This brief collects calculated values of density, minimum optical phonon frequency and elastic constant C44 for 8 crystals that contain titanium. All calculations were done with PET-OMAD-S in UPET.

```
crystal     structure  density (g/cm³)  min. optical phonon at Γ (cm⁻¹)  C44 (GPa)
Ti2VC2N         P-3m1             5.51                            197.5     208.26
TiS         NiAs type             4.66                            238.3     168.05
TiWMo2Si8       I-4m2             6.69                            158.2     159.80
Ti3V3Al2C4       P3m1             4.81                             79.5     139.20
Ti3Mo3C2O4      P-3m1             7.17                             71.0     114.38
ZrTiO4       I4_1/amd             4.62                            130.2      32.57
TiCdP2            R3m             4.22                             68.1       9.26
Cs4TiSe4        P-43m             4.22                             20.8       5.10
```

In most cases, a crystal whose elastic constant C44 is higher also has a higher minimum optical phonon frequency. One exception is Ti2VC2N. Its elastic constant C44 of 208.26 GPa is higher than the 168.05 GPa of TiS, but its minimum optical phonon frequency, 197.5 cm⁻¹, is lower than that of TiS, 238.3 cm⁻¹. The highest minimum optical phonon frequency in the table belongs to TiS, at 238.3 cm⁻¹, and the lowest to Cs4TiSe4, at 20.8 cm⁻¹.